### Calculated formation energy and density of states near the Fermi level for crystals that contain molybdenum

For 9 crystals that contain molybdenum I calculated the formation energy and density of states near the Fermi level with r2SCAN in the unnamed plane-wave code. The results are in the table that follows.

```
crystal	structure	formation energy (eV/atom)	DOS within 0.2 eV of the Fermi level (states/eV per atom)
V3Mo	Cmcm	-0.076	1.29
TiNbMo2	P2/m	-0.068	1.09
TiCoMo	Ima2	-0.084	0.99
NiPtMo2	Pmm2	-0.150	0.76
NbAlMo2	P4/mmm	-0.085	0.71
VMoN2	Pnnm	-0.852	0.48
WMoN2	P6_3/mmc	-0.353	0.33
TaWMoP3	P-6	-0.722	0.30
NbMoSi4	P4/mmm	-0.443	0.23
```

TiNbMo2 has the highest formation energy in the table, at −0.068 eV/atom, and VMoN2 the lowest formation energy, at −0.852 eV/atom. In general, a higher density of states near the Fermi level goes with a higher formation energy in this set, with some exceptions. An example against the trend: VMoN2 has a higher density of states near the Fermi level than NbMoSi4, 0.48 states/eV per atom compared with 0.23 states/eV per atom, and still a lower formation energy, −0.852 eV/atom compared with −0.443 eV/atom.